# Calculated maximum atomic spin moment, mean nearest-neighbour distance, density and formation energy of crystals of space group P3m1 that contain selenium

For 7 crystals of space group P3m1 that contain selenium, the table shows the maximum atomic spin moment, mean nearest-neighbour distance, density and formation energy. These were obtained from LDA calculations in SIESTA.

```json
[
  {"crystal": "ReWSe3S", "max. spin moment of an atom (μB)": 0.00, "mean nearest-neighbour distance (Å)": 2.48, "density (g/cm³)": 9.45, "formation energy (eV/atom)": -0.4005},
  {"crystal": "MnHgTeSe", "max. spin moment of an atom (μB)": 4.58, "mean nearest-neighbour distance (Å)": 2.58, "density (g/cm³)": 6.92, "formation energy (eV/atom)": 0.0804},
  {"crystal": "VMoSeS3", "max. spin moment of an atom (μB)": 0.53, "mean nearest-neighbour distance (Å)": 2.38, "density (g/cm³)": 5.19, "formation energy (eV/atom)": -1.0714},
  {"crystal": "VMoTeSe3", "max. spin moment of an atom (μB)": 0.46, "mean nearest-neighbour distance (Å)": 2.54, "density (g/cm³)": 6.97, "formation energy (eV/atom)": -0.5800},
  {"crystal": "YMoSe3", "max. spin moment of an atom (μB)": 0.87, "mean nearest-neighbour distance (Å)": 2.54, "density (g/cm³)": 5.55, "formation energy (eV/atom)": -0.7571},
  {"crystal": "VPt3Se7S", "max. spin moment of an atom (μB)": 1.48, "mean nearest-neighbour distance (Å)": 2.49, "density (g/cm³)": 8.61, "formation energy (eV/atom)": -0.4438},
  {"crystal": "VSnSeS3", "max. spin moment of an atom (μB)": 1.14, "mean nearest-neighbour distance (Å)": 2.49, "density (g/cm³)": 4.90, "formation energy (eV/atom)": -0.7169}
]
```

Of all crystals in the table, MnHgTeSe has the highest formation energy, at 0.0804 eV/atom. The lowest formation energy belongs to VMoSeS3, at -1.0714 eV/atom. In most cases, a higher formation energy goes with a higher density. MnHgTeSe does not fit the pattern when set beside VPt3Se7S. Its formation energy is higher (0.0804 eV/atom against -0.4438 eV/atom). Its density is lower (6.92 g/cm³ against 8.61 g/cm³).